GPAW calculations with PBE+U gave the mean nearest-neighbour distance, density and band gap of the 10 crystals that contain oxygen in the table. The mean atomic mass is not a calculated result but follows from the formula.

```
crystal            mean nearest-neighbour distance (Å)  mean atomic mass (u)  density (g/cm³)  band gap (eV)
CaO (rock salt)                                  2.419                  28.0            3.288          3.693
TaNbO5 (Pm)                                      1.928                  50.6            5.965          1.815
TaSbO5 (Pm)                                      1.936                  54.7            6.455          1.154
GaCuO2 (P6_3/mmc)                                1.920                  41.3            5.911          0.904
ZnO (zinc blende)                                2.000                  40.7            5.484          0.631
MoTeO6 (P4mm)                                    1.855                  39.9            4.779          0.254
Zn3O4 (Fd-3m)                                    1.996                  37.2            5.583          0.000
MnSnO4 (Cmmm)                                    1.963                  39.6            5.876          0.000
CoO (rock salt)                                  2.136                  37.5            6.387          0.000
CdO (rock salt)                                  2.381                  64.2            7.901          0.000
```

Sorting by mean atomic mass roughly sorts by density as well, with higher densities mostly among crystals of higher mean atomic mass. An exception: ZnO has a higher mean atomic mass than CoO (40.7 u against 37.5 u), yet its density is lower (5.484 g/cm³ against 6.387 g/cm³). Although its atoms are heavier, ZnO is less dense than CoO. The reason is the volume per atom, 12.3 Å³ for ZnO against 9.7 Å³ for CoO, since density is mean atomic mass over volume per atom. A further exception is MoTeO6 compared with Zn3O4. The mean atomic mass of MoTeO6 (39.9 u) is higher than that of Zn3O4 (37.2 u), but its density (4.779 g/cm³) is lower than that of Zn3O4 (5.583 g/cm³). The lower density of MoTeO6 despite its heavier atoms comes from the room they occupy: 13.9 Å³ per atom, against 11.1 Å³ for Zn3O4. The density is highest for CdO (7.901 g/cm³) and lowest for CaO (3.288 g/cm³).